**Computed band gap and effective electron mass for crystals that contain niobium**

The band gap and effective electron mass of 7 crystals that contain niobium were computed with LDA. FLEUR was used for all runs, and the table shows the results. All structures come from an earlier relaxation with PBEsol.

| crystal | structure | band gap (eV) | electron mass (mₑ) |
|---|---|---|---|
| NbCuO3 | R-3c | 0.37 | 0.51 |
| NbAsO4 | Cmmm | 0.38 | 0.24 |
| NaNbSe2 | P6_3/mmc | 0.43 | 0.49 |
| Na2NbBiO6 | R3 | 1.17 | 0.51 |
| Cs2TaNbO6 | P4/mmm | 1.32 | 0.40 |
| NbBiO4 | Cmmm | 1.35 | 0.53 |
| LaNbPb2O6 | Fm-3m | 1.54 | 0.28 |

NbBiO4 has the largest effective electron mass in the table, 0.53 mₑ. NbAsO4 has the smallest, 0.24 mₑ. In this table, the band gap and the effective electron mass show no clear relation.